**Results of a calculation of effective electron mass, minimum direct gap and electronic permittivity for crystals that contain sulfur**

The following table gives calculated values of effective electron mass, minimum direct gap and electronic permittivity for 7 crystals that contain sulfur. The calculations were carried out in VASP 6.6.1 at the EV93 level. The geometries entering the calculations had been obtained earlier by relaxation with r2SCAN.

\begin{tabular}{lrrrr}
\hline
crystal & structure & electron mass (mₑ) & minimum direct gap (eV) & electronic relative permittivity \\
\hline
Sr2Li2SeSF2 & P4mm & 0.567 & 3.890 & 3.7 \\
Mg2CdSeS2 & Cmc2\_1 & 0.277 & 3.130 & 4.4 \\
MgCdSnS3 & P3m1 & 0.299 & 1.587 & 9.2 \\
LiYS2 & I-42d & 0.950 & 3.634 & 4.0 \\
LiAlS2 & I-42d & 0.474 & 4.284 & 4.0 \\
Sr2Cu2SeSF2 & P4mm & 0.371 & 1.894 & 5.3 \\
LiGaS2 & I-42d & 0.495 & 3.713 & 4.5 \\
\hline
\end{tabular}

Within the table, MgCdSnS3 has the highest electronic permittivity, at 9.2, while Sr2Li2SeSF2 has the lowest, at 3.7. A general tendency emerges from the data, in that a smaller minimum direct gap is usually found in crystals with a higher electronic permittivity. An exception to the trend appears when LiAlS2 is compared with Sr2Li2SeSF2. The electronic permittivity of LiAlS2, 4.0, is higher than that of Sr2Li2SeSF2, 3.7, and still its minimum direct gap is larger, 4.284 eV against 3.890 eV. The 4 crystals that contain lithium have a mean electronic permittivity of 4.0, while the remaining crystals average 6.3.